Computed change in volume per atom, substitution energy and distance to the site's neighbours of bismuth-doped crystals

The table below lists the change in volume per atom, substitution energy and distance to the site's neighbours of 8 bismuth-doped crystals. All values were calculated with PET-MAD-S 1.6 in UPET.

```
crystal       crystal structure                                                                 defect  change in volume (%)  substitution energy (eV)  mean distance to neighbours (Å)
MoP                     WC type                                             Bi-doped, cell of 36 atoms                 3.311                     5.627                             2.65
Si5Ge3                      R3m                                             Bi-doped, cell of 32 atoms                 2.309                     1.540                             2.63
AlAgTe2                    R-3m                                             Bi-doped, cell of 28 atoms                 0.134                     1.282                             2.93
Si3Sn                     P-4m2                                             Bi-doped, cell of 32 atoms                 0.684                     0.888                             2.66
ZnCdHgTe3                  P3m1   Bi-doped, −2.4% biaxial strain in the (0001) plane, cell of 24 atoms                 2.752                     0.832                             3.01
Sn4Pb2Te3Se3               P2/m                                             Bi-doped, cell of 24 atoms                 0.124                     0.791                             3.11
Ge3TeSeS                     Cm  Bi-doped, −1.5% biaxial strain in the (11-20) plane, cell of 24 atoms                 1.553                     0.225                             3.01
In                       I4/mmm                                             Bi-doped, cell of 32 atoms                 0.889                     0.192                             3.40
```

The substitution energy and the distance to the site's neighbours broadly run in opposite directions. Bi-doped MoP and Bi-doped Si5Ge3 form an exception. The substitution energy of Bi-doped MoP (5.627 eV) is higher than that of Bi-doped Si5Ge3 (1.540 eV). Even so, the distance to the site's neighbours of Bi-doped MoP (2.65 Å) is larger than that of Bi-doped Si5Ge3 (2.63 Å). The defects are taken as neutral. Any atom added or removed is exchanged with its pure element.